### Calculated mean nearest-neighbour distance and maximum zone-centre phonon frequency without LO shift of crystals of space group R3m

The table lists the mean nearest-neighbour distance and maximum zone-centre phonon frequency without LO shift of 12 crystals of space group R3m, calculated with SevenNet-0 in SevenNet.

| crystal | mean nearest-neighbour distance (Å) | max. phonon at Γ, no LO shift (cm⁻¹) |
|---|---|---|
| CdPbSeS | 2.87 | 207 |
| Ti4CrFe2Co | 2.54 | 258 |
| Cu3TeS3Cl | 2.33 | 314 |
| GaBSb2 | 2.38 | 485 |
| TiRuCN | 1.96 | 526 |
| HfMoCN | 2.20 | 529 |
| TiNb3CN3 | 2.18 | 544 |
| VCrCN | 2.04 | 635 |
| Al2TeC | 2.13 | 672 |
| ZrSnPb2O6 | 2.14 | 736 |
| ZrTiGe2O6 | 1.96 | 746 |
| TaSi4C5 | 1.91 | 818 |

The highest maximum zone-centre phonon frequency without LO shift belongs to TaSi4C5, at 818 cm⁻¹, and the lowest maximum zone-centre phonon frequency without LO shift to CdPbSeS, at 207 cm⁻¹. Crystals with a larger mean nearest-neighbour distance mostly have a lower maximum zone-centre phonon frequency without LO shift. Compare ZrSnPb2O6 and TiRuCN: ZrSnPb2O6 has the larger mean nearest-neighbour distance (2.14 Å, 1.96 Å), but the higher maximum zone-centre phonon frequency without LO shift (736 cm⁻¹, 526 cm⁻¹).